## Crystals that contain lithium and their elastic constant C44 and refractive index

The table below lists elastic constant C44 and refractive index for 11 crystals that contain lithium. All values are calculated, using PBEsol in the unnamed code. These calculations do not show whether all of these crystals can be made. Some exist only on paper.

| crystal | structure | C44 (GPa) | long-wavelength refractive index |
|---|---|---|---|
| LiNbO3 | R3c | 58.6 | 2.33 |
| LiRePb2O6 | Fm-3m | 54.7 | 2.72 |
| Sr2Li2SeSF2 | P4mm | 35.7 | 2.01 |
| LiGaS2 | I-42d | 33.8 | 2.25 |
| LiAlS2 | I-42d | 33.8 | 2.10 |
| LiGaSe2 | I-42d | 26.4 | 2.45 |
| LiInS2 | I-42d | 25.1 | 2.27 |
| LiAl2AgTe4 | I-4 | 20.3 | 2.75 |
| Li2HgSiSe4 | I-42m | 13.9 | 2.64 |
| LiYS2 | I-42d | 11.0 | 2.11 |
| LiBiO3 | R-3 | 6.4 | 2.24 |

I looked for a relation between refractive index and elastic constant C44. In this table there isn't a clear one. Group the crystals by whether they contain sulfur. The 5 that do have a mean refractive index of 2.15. The others come to 2.52.